# Calculated formation energy, band gap, volume per atom and density for crystals of space group Cm

Entries: 9 crystals of space group Cm. For each, formation energy, band gap, volume per atom and density as calculated with PBEsol (SIESTA).

```
crystal         formation energy (eV/atom)  band gap (eV)  volume per atom (Å³)  density (g/cm³)
Mg2ZnCd2Hg3Te8                     -0.3645            0.6                 33.66             6.05
Al3Ga2Sb4As                        -0.1632            0.6                 28.10             4.62
ZnHgSe2                            -0.4103            0.1                 25.97             6.78
SiGe4Sn3C2                          0.4790            0.0                 20.90             5.55
In6PN5                             -0.0966            0.0                 17.31             6.32
La4B2N3O2                          -1.9996            0.0                 14.48             6.79
LaScTa2O8                          -3.3882            3.2                 13.10             7.12
Cu4AgPt                             0.0121            0.0                 12.93            11.93
GaIn3O6                            -1.7054            0.8                 12.66             6.69
```

In most rows a larger volume per atom goes with a lower density. Counterexample: volume per atom of ZnHgSe2 is larger than that of In6PN5 (25.97 Å³, 17.31 Å³), yet the density of ZnHgSe2 is higher (6.78 g/cm³, 6.32 g/cm³). ZnHgSe2 is the denser of the two even though its volume per atom is larger. The reason is atomic mass: the mean for ZnHgSe2 is 106.0 u, against 65.8 u for In6PN5. LaScTa2O8 and Cu4AgPt: nearly equal volume per atom (13.10 Å³, 12.93 Å³), clearly different density (7.12 g/cm³, 11.93 g/cm³).